Using optB86b-vdW in VASP, the volume per atom, effective electron mass and minimum direct gap were calculated for 6 crystals of two elements, and the results are tabulated below.

| crystal | structure | volume per atom (Å³) | electron mass (mₑ) | minimum direct gap (eV) |
|---|---|---|---|---|
| ZnTe | zinc blende | 28.781 | 0.078 | 1.11 |
| CsBr | CsCl type | 38.852 | 0.303 | 4.52 |
| KBr | CsCl type | 30.720 | 0.329 | 4.36 |
| SiC | P6_3/mmc | 16.256 | 0.414 | 1.61 |
| SiO2 | rutile | 7.944 | 0.438 | 5.31 |
| WS2 | P6_3/mmc | 17.986 | 0.539 | 1.81 |

CsBr has the largest volume per atom (38.852 Å³), while SiO2 has the smallest volume per atom (7.944 Å³). As a tendency, a larger volume per atom goes with a smaller effective electron mass. CsBr and ZnTe run against this: CsBr has the larger volume per atom (38.852 Å³ against 28.781 Å³), yet its effective electron mass is larger, 0.303 mₑ against 0.078 mₑ.